Volume per atom and elastic constant C11 of crystals that contain selenium

The table below lists the volume per atom and elastic constant C11 of 12 crystals that contain selenium, calculated with PBE+D3(BJ) in GPAW.

| crystal | structure | volume per atom (Å³) | C11 (GPa) |
|---|---|---|---|
| HgSe | P3_221 | 25.693 | 49.03 |
| CdSe | P4/nmm | 24.133 | 59.01 |
| CdSe | zinc blende | 28.413 | 61.15 |
| Ga4Te3Se | P3m1 | 28.600 | 75.21 |
| Bi2Se3 | R-3m | 28.094 | 87.61 |
| Ga4Se3S | P3m1 | 23.965 | 96.34 |
| ZnSe2 | Pa-3 | 20.394 | 97.44 |
| ZrHfSe4 | P-3m1 | 24.262 | 118.55 |
| Zr2Se3S | P3m1 | 23.582 | 120.76 |
| Zr2SeS3 | P3m1 | 22.296 | 131.24 |
| MoSeS | P-3m1 | 18.446 | 206.93 |
| WMoSe2S2 | P-6m2 | 18.484 | 218.63 |

Where the volume per atom is larger, the elastic constant C11 is usually lower. An exception is Ga4Te3Se: its volume per atom is larger than that of HgSe (28.600 Å³ against 25.693 Å³), yet its elastic constant C11 is higher (75.21 GPa against 49.03 GPa). Bi2Se3 and CdSe (P4/nmm) also break the trend. Of the two, Bi2Se3 has the larger volume per atom, 28.094 Å³ compared with 24.133 Å³, yet its elastic constant C11, 87.61 GPa, is higher than that of CdSe (P4/nmm), 59.01 GPa. Averaged over the 5 crystals that contain sulfur, the elastic constant C11 is 154.78 GPa. The remaining crystals average 78.29 GPa. The highest elastic constant C11 in the table belongs to WMoSe2S2 (218.63 GPa), the lowest to HgSe (49.03 GPa).